### Maximum atomic spin moments of crystals that contain bismuth

I calculated the maximum atomic spin moments of 7 crystals that contain bismuth with PBEsol in VASP, and the table below lists the results. The mean atomic mass is not a result of the calculations. It follows from the formula.

| crystal | structure | mean atomic mass (u) | max. spin moment of an atom (μB) |
|---|---|---|---|
| Sr2RuBiO6 | Fm-3m | 58 | 1.984 |
| Li6CoBi2 | P-62m | 58 | 1.333 |
| HoBi | rock salt | 187 | 3.544 |
| CeCuBi | half-Heusler | 138 | 0.168 |
| LiMnBi2 | P4/nmm | 120 | 3.351 |
| VBiTe4 | P2/m | 128 | 1.087 |
| CaMn2AlBi4 | P4mm | 127 | 3.286 |

The maximum atomic spin moment does not follow the mean atomic mass in any obvious way here. I get the smallest maximum atomic spin moment for CeCuBi (0.168 μB) and the largest maximum atomic spin moment for HoBi (3.544 μB).